This table collects calculated maximum atomic spin moment and gap between filled and empty levels for 6 point defects in crystals that contain phosphorus. The method throughout is PBEsol, and the program is VASP 6.6.1. The crystal structures were relaxed beforehand with PBE, a different method from the one used for the values here.

```
crystal    crystal structure                                      defect  max. spin moment of an atom (μB)  gap between filled and empty levels (eV)
RuP2                    Pnnm                  Mn-doped, cell of 24 atoms                             1.055                                      0.03
LaPO4               I4_1/amd                  Cl-doped, cell of 36 atoms                             0.277                                      1.08
Al2GaP3                   Cm  Al vacancy (site 4 of 4), cell of 23 atoms                             0.212                                      0.07
In4AsPO10                 P1  In vacancy (site 4 of 4), cell of 31 atoms                             0.158                                      0.00
AlInP2                   R3m                  Pb-doped, cell of 28 atoms                             0.109                                      0.00
MgGeP2                 I-42d                 P vacancy, cell of 31 atoms                             0.099                                      0.00
```

Broadly, the maximum atomic spin moment follows the gap between filled and empty levels: a larger gap between filled and empty levels mostly goes with a larger maximum atomic spin moment. Compare Cl-doped LaPO4 with Mn-doped RuP2: the gap between filled and empty levels of Cl-doped LaPO4 is larger (1.08 eV against 0.03 eV), while its maximum atomic spin moment is smaller (0.277 μB against 1.055 μB). This runs against the tendency.